## Table of computed densities of states near the Fermi level for crystals that contain aluminium

Below we give the densities of states near the Fermi level for 14 crystals that contain aluminium, as calculated with PBE in FLEUR MaX-R8.1. We obtain the mean atomic mass from the chemical formula, not from the calculations.

```
crystal            DOS within 0.2 eV of the Fermi level (states/eV per atom)  mean atomic mass (u)
AlIn3Sb3As (Pmmm)                                                      0.515                 101.5
Al3Ni3Ru2 (Pmm2)                                                       0.918                  57.4
NbAlRu2 (Heusler)                                                      0.071                  80.5
ScAl (CsCl type)                                                       0.418                  36.0
Sc2Al (P6_3/mmc)                                                       1.241                  39.0
Al2GaSbN4 (P3m1)                                                       0.437                  37.7
Al2NiW (Heusler)                                                       0.828                  74.1
Al4NiCu2Pt (Pmmm)                                                      0.240                  61.1
TiTaAl6 (P4/mmm)                                                       0.281                  48.8
Be4AlCu (F-43m)                                                        0.139                  21.1
SrAl4 (I4/mmm)                                                         0.248                  39.1
Al4CuPt (I422)                                                         0.387                  61.1
Al5Cu (P4/mmm)                                                         0.373                  33.1
Al4CuRh (I422)                                                         0.399                  45.7
```

Sc2Al has the highest density of states near the Fermi level in the table (1.241 states/eV per atom), and NbAlRu2 has the lowest density of states near the Fermi level (0.071 states/eV per atom). No systematic connection between mean atomic mass and density of states near the Fermi level appears in these data.